# Elastic constant C12 and density of states near the Fermi level of crystals that contain platinum

Listed are 21 crystals that contain platinum and their elastic constant C12 and density of states near the Fermi level. The calculations used PBE and were carried out in the unnamed plane-wave code.

```
crystal      structure  C12 (GPa)  DOS within 0.2 eV of the Fermi level (states/eV per atom)
PdPtF6             R-3      13.74                                                        1.2
MnFePt6          Fm-3m     177.08                                                        0.9
InPt3       Cu3Au type     166.55                                                        0.8
NiCu3Pt2         P-3m1     130.17                                                        0.7
AlInPt5         P4/mmm     162.79                                                        0.7
ScPt         CsCl type     118.48                                                        0.6
Y2ZnPt          P4/mmm      62.69                                                        0.6
PtRhPb4           I422      54.19                                                        0.6
HfPtBi            I4mm      64.89                                                        0.5
Pt2SiGe         P4/mmm     154.47                                                        0.5
AgPtSn2          P-3m1      73.28                                                        0.4
CuPtSn2          P-3m1      83.60                                                        0.4
In2Pt           I4/mcm      74.68                                                        0.4
Li2InPt          F-43m      67.94                                                        0.4
Li2CdPt          F-43m      65.35                                                        0.3
Li2PtSb          F-43m      72.62                                                        0.3
Al2CoPt        Heusler     141.62                                                        0.3
LiZnPt2         P4/mmm     118.30                                                        0.2
Al3NiPt           P3m1      90.69                                                        0.2
CoPtSi4           R-3m     111.28                                                        0.2
LuPtBi    half-Heusler      66.06                                                        0.1
```

The elastic constant C12 is highest for MnFePt6, at 177.08 GPa, and lowest for PdPtF6, at 13.74 GPa. Sorted by density of states near the Fermi level, the crystals show no orderly pattern in their elastic constants C12.